Computed volume per atom and density of crystals with the wurtzite structure

The values of volume per atom and density shown here for 6 crystals with the wurtzite structure come from optPBE-vdW calculations carried out in VASP. The column for mean atomic mass is derived from the formula alone and is not a calculated result.

| crystal | mean atomic mass (u) | volume per atom (Å³) | density (g/cm³) |
|---|---|---|---|
| CdS | 72 | 26.43 | 4.538 |
| GaAs | 72 | 24.08 | 4.987 |
| ZnS | 49 | 20.47 | 3.952 |
| InAs | 95 | 30.05 | 5.242 |
| GaP | 50 | 21.08 | 3.966 |
| MgTe | 76 | 34.51 | 3.655 |

On the whole, crystals with a higher mean atomic mass also have a larger volume per atom, though the trend is not strict. One exception is InAs against MgTe: InAs has the higher mean atomic mass (95 u against 76 u), yet its volume per atom is smaller, at 30.05 Å³ compared with 34.51 Å³.